The electron affinity, surface energy, minimum direct gap and ionisation energy of 6 films that contain iodine were computed at the LDA level with Quantum ESPRESSO 7.5. The table below collects the results.

| crystal | crystal structure | film | electron affinity (eV) | surface energy (J/m²) | minimum direct gap (eV) | ionisation energy (eV) |
|---|---|---|---|---|---|---|
| CsICl2(11-20) | R-3m | 6.0 Å | 3.96 | 0.135 | 2.46 | 6.19 |
| Hg2AsI(11-20) | R3m | 8.9 Å | 4.29 | 0.179 | 1.06 | 5.35 |
| CdHgAsI(11-20) | R3m | 8.9 Å | 4.07 | 0.212 | 1.13 | 5.20 |
| K2ICl(11-20) | R-3m | 6.8 Å | 1.99 | 0.283 | 3.50 | 5.49 |
| Sn2AsI(11-20) | R-3m | 4.2 Å | 3.90 | 0.366 | 1.09 | 4.63 |
| BiSeI(010) | Pnma | 6.3 Å | 4.46 | 0.512 | 1.25 | 5.58 |

As a tendency, the ionisation energy was higher for crystals with a larger minimum direct gap. One exception was CdHgAsI(11-20): its minimum direct gap was larger than that of Hg2AsI(11-20) (1.13 eV against 1.06 eV), yet its ionisation energy was lower (5.20 eV against 5.35 eV). The highest ionisation energy was found for CsICl2(11-20), at 6.19 eV. The lowest ionisation energy belonged to Sn2AsI(11-20), at 4.63 eV. Averaged over the 3 crystals that contain arsenic, the ionisation energy was 5.06 eV. For the remaining crystals the mean was 5.75 eV.